Calculated distance to the site's neighbours and change in volume per atom of point defects in crystals that contain selenium

In this experiment the distance to the site's neighbours and change in volume per atom of 12 point defects in crystals that contain selenium were computed with optB88-vdW, and CP2K 2026.2 was used for all runs. The table collects the results.

| crystal | crystal structure | defect | mean distance to neighbours (Å) | change in volume (%) |
|---|---|---|---|---|
| HfSe2 | CdI2 type | 11.1% In | 2.7896 | 0.46 |
| PtSnSe4 | P2/m | Zr-doped, cell of 24 atoms | 2.7363 | 0.29 |
| Se5S | P1 | 6.67% Sb | 2.6960 | 0.17 |
| WMoTe2Se2 | P3m1 | 8.33% Sb | 2.7902 | -0.30 |
| W3MoTe2Se6 | Pmm2 | I-doped, cell of 24 atoms | 2.8071 | -0.31 |
| WSeS | P3m1 | 8.33% As | 2.5620 | -0.34 |
| TiMoSe4 | P-6m2 | V-doped, cell of 24 atoms | 2.5309 | -0.36 |
| Sb2TeSe2 | R3m | P-doped, cell of 35 atoms | 2.9373 | -1.03 |
| Mo2SeS3 | P3m1 | Cl-doped, cell of 24 atoms | 2.5411 | -1.03 |
| HfTaSe4 | P-3m1 | P-doped, cell of 24 atoms | 2.5277 | -1.49 |
| PtSeS | P3m1 | 25% P | 2.4096 | -2.44 |
| BiSbTe2Se | Pm | 25% As | 3.0455 | -6.53 |

The largest distance to the site's neighbours in this set belongs to BiSbTe2Se with 25% As (3.0455 Å) and the smallest to PtSeS with 25% P (2.4096 Å). For this set of crystals, knowing the change in volume per atom says little about the distance to the site's neighbours.